The table lists the Fermi velocity and density of states near the Fermi level of 9 crystals of three elements, which I calculated with LDA in GPAW with local orbitals. I used structures that had been relaxed beforehand with r2SCAN. The mean atomic mass is not a calculated result but follows from the formula.

```
crystal  structure  mean atomic mass (u)  mean Fermi velocity (×10⁵ m/s)  DOS within 0.2 eV of the Fermi level (states/eV per atom)
LiZnH2      P4/mmm                 18.58                           9.241                                                        0.2
ZnAgH2      P4/mmm                 43.82                          11.363                                                        0.2
ZnCuH2      P4/mmm                 32.74                           9.513                                                        0.2
Al2TeS      P4/mmm                 53.41                           8.715                                                        0.3
Ga2TeS      P4/mmm                 74.78                           8.943                                                        0.4
InAgSn        P3m1                113.80                          10.273                                                        0.4
Hg2TeS      P4/mmm                140.21                           6.350                                                        0.5
LiCo2Ge    Heusler                 49.36                           3.528                                                        0.6
CdCo2Ge    Heusler                 75.73                           2.517                                                        0.9
```

Crystals with a higher density of states near the Fermi level mostly have a lower Fermi velocity. This does not hold for InAgSn and LiZnH2. With 0.4 states/eV per atom against 0.2 states/eV per atom, InAgSn has the higher density of states near the Fermi level, yet its Fermi velocity is higher: 10.273 ×10⁵ m/s against 9.241 ×10⁵ m/s.